**Band gap and surface energy across films with (0001) faces, calculated values**

This memo covers 9 films with (0001) faces. For each one the table gives the band gap and surface energy, calculated with PBE+D3(BJ) in CP2K.

```
crystal       crystal structure    film  band gap (eV)  surface energy (J/m²)
SiO2(0001)               P3_221   9.1 Å          3.936                  2.408
AlGaO3(0001)                R-3   8.8 Å          3.526                  1.351
GeO2(0001)               P3_121   5.8 Å          2.043                  1.751
Si3N4(0001)              P6_3/m   7.3 Å          1.924                  3.092
SnO2(0001)               P3_121  10.4 Å          1.539                  0.960
In2O3(0001)                R-3c   7.4 Å          1.501                  1.273
Ge3N4(0001)              P6_3/m   4.7 Å          0.317                  2.245
Te(0001)                 P3_121  13.9 Å          0.000                  0.767
BaSn3(0001)            P6_3/mmc  10.8 Å          0.000                  0.493
```

Surface energy and band gap broadly move together. Most crystals with a higher surface energy also have a larger band gap. One exception is Si3N4(0001): its surface energy is higher than that of AlGaO3(0001) (3.092 J/m² against 1.351 J/m²), yet its band gap is smaller (1.924 eV against 3.526 eV). I split the table into the 5 crystals that contain oxygen and the remainder. The mean band gap is 2.509 eV in the first group and 0.560 eV in the second.